**Calculated mean nearest-neighbour distance and density of crystals of space group P4/mmm**

The following table gives mean nearest-neighbour distance and density for 11 crystals of space group P4/mmm. The values were obtained with PBEsol, as implemented in ABINIT.

| crystal | mean nearest-neighbour distance (Å) | density (g/cm³) |
|---|---|---|
| AuPt | 2.810 | 20.29 |
| ZrHfC2 | 2.320 | 9.76 |
| ScNbPb2O6 | 2.135 | 8.12 |
| Sr2TiSnO6 | 2.121 | 5.78 |
| CaZr2SnO6 | 2.216 | 5.23 |
| HfTiN2 | 2.181 | 10.09 |
| AlRh2Ir | 2.637 | 12.97 |
| TlPbI2Br | 3.249 | 5.53 |
| BaZr2SnO6 | 2.244 | 6.18 |
| Rb2KAuO | 2.885 | 4.51 |
| LiGaO2 | 1.906 | 5.42 |

No clear link between the density and the mean nearest-neighbour distance is apparent in these data.